# Maximum atomic spin moment and maximum gap near the Fermi level across a set of point defects in crystals that contain oxygen

The table lists the maximum atomic spin moment and maximum gap near the Fermi level of 15 point defects in crystals that contain oxygen, all calculated with HISS in the unnamed plane-wave code.

| crystal | crystal structure | defect | max. spin moment of an atom (μB) | max. gap near the Fermi level (eV) |
|---|---|---|---|---|
| CdSiSnO5 | C2/c | Al-doped, cell of 32 atoms | 0.43 | 3.019 |
| In2Si2O7 | C2/m | As-doped, cell of 44 atoms | 0.36 | 2.601 |
| SrHfO3 | I4/mcm | K-doped, cell of 30 atoms | 0.12 | 6.166 |
| MgWO4 | P2/c | 25% Cu | 0.84 | 4.253 |
| GdTaO4 | C2/c | Cl-doped, cell of 24 atoms | 6.93 | 3.968 |
| Ba2CuO2F | R-3m | Mg-doped, cell of 42 atoms | 0.04 | 3.091 |
| LiNbO3 | R3c | 25% Si | 1.19 | 3.307 |
| BiFeO3 | R3c | Cr-doped, cell of 40 atoms | 4.15 | 3.978 |
| LaNbO4 | I4_1/a | Hf-doped, cell of 48 atoms | 0.17 | 6.057 |
| ZrO2 | P2_1/c | 12.5% Ru | 1.33 | 3.313 |
| Sr3V2O8 | R-3m | P-doped, cell of 52 atoms | 0.44 | 2.254 |
| Y2O3 | Ia-3 | P-doped, cell of 40 atoms | 0.43 | 2.549 |
| Ta2O5 | Pmmn | 2.5% As | 0.47 | 2.213 |
| YTaO4 | P2/c | Sr-doped, cell of 24 atoms | 0.25 | 5.623 |
| Bi2SeO2 | I4/mmm | Si-doped, cell of 25 atoms | 0.99 | 0.665 |

No clear link between the maximum atomic spin moment and the maximum gap near the Fermi level appears among these crystals. The largest maximum gap near the Fermi level in the table belongs to K-doped SrHfO3 (6.166 eV), the smallest to Si-doped Bi2SeO2 (0.665 eV).